# Table of degree of spin polarisation near the Fermi level and maximum atomic spin moment for crystals that contain zirconium

The table below gives calculated degree of spin polarisation near the Fermi level and maximum atomic spin moment for 12 crystals that contain zirconium, obtained with PBEsol as implemented in VASP. Mean atomic masses are included for reference and are derived from the formulae, not from the calculations.

| crystal | structure | degree of spin polarisation (%) | max. spin moment of an atom (μB) | mean atomic mass (u) |
|---|---|---|---|---|
| ZrTi3CrN5 | I4mm | 11.4 | 2.331 | 35.7 |
| ZrTi2Cr2N5 | R3m | 11.5 | 2.286 | 36.1 |
| ZrNbVN3 | Imm2 | 19.4 | 0.863 | 46.2 |
| Sr2ZrRuO6 | C2/m | 93.3 | 1.388 | 46.4 |
| Zr4CrC2N3 | I4/mmm | 13.9 | 2.577 | 48.3 |
| ZrTi2PbO6 | P4/mmm | 33.9 | 0.593 | 49.0 |
| ZrTiCrC | P-6m2 | 20.8 | 2.386 | 50.8 |
| ZrVNiSi2 | I-4m2 | 10.3 | 0.289 | 51.4 |
| ZrVCoSi2 | I-4m2 | 4.1 | 0.876 | 51.5 |
| La2ZrNiO6 | P4/mmm | 12.1 | 0.431 | 52.4 |
| ZrCoMoSi2 | I-4m2 | 28.1 | 0.727 | 60.5 |
| ZrVTe8 | P422 | 17.0 | 0.626 | 116.3 |

The values of degree of spin polarisation near the Fermi level span from 4.1 % (ZrVCoSi2) up to 93.3 % (Sr2ZrRuO6). No consistent link between degree of spin polarisation near the Fermi level and maximum atomic spin moment is apparent in these data. Taking only the 3 crystals that contain oxygen, the mean degree of spin polarisation near the Fermi level comes to 46.4 %. The other crystals give a mean of 15.2 %.